## Maximum shift of a host atom and outward shift of the neighbours for a set of point defects in crystals that contain germanium

The following table gives maximum shift of a host atom and outward shift of the neighbours for each of 8 point defects in crystals that contain germanium, as calculated at the PET-OMat-S level in UPET.

```
crystal	crystal structure	defect	max. shift of a host atom (Å)	mean outward shift of neighbours (Å)
Hf2TiGeO8	Cm	Hf vacancy (site 1 of 2), cell of 35 atoms	0.630	0.205
Ge2SnTe2Se	P3m1	Sn-on-Ge antisite (6-fold site), cell of 24 atoms	0.101	0.069
MnGeO3	R3c	Mn vacancy, cell of 39 atoms	0.272	0.067
Hf3Ge3N8	R3	N vacancy (next to 1 Ge and 2 Hf), cell of 27 atoms	0.202	-0.141
Si3Ge2C	Imm2	C vacancy, cell of 29 atoms	0.444	-0.090
Ge2Sn	P3m1	Sn vacancy (site 2 of 2), cell of 23 atoms	0.441	-0.386
Si4Ge3C	P-43m	Ge-on-C antisite, cell of 64 atoms	0.407	0.407
WGe2	I4/mmm	Ge vacancy, cell of 26 atoms	0.261	-0.011
```

At the upper end of the maximum shift of a host atom column stands the Hf vacancy in Hf2TiGeO8 with 0.630 Å. At the lower end stands the Sn-on-Ge antisite in Ge2SnTe2Se with 0.101 Å. For these crystals, knowing the outward shift of the neighbours says little about the maximum shift of a host atom.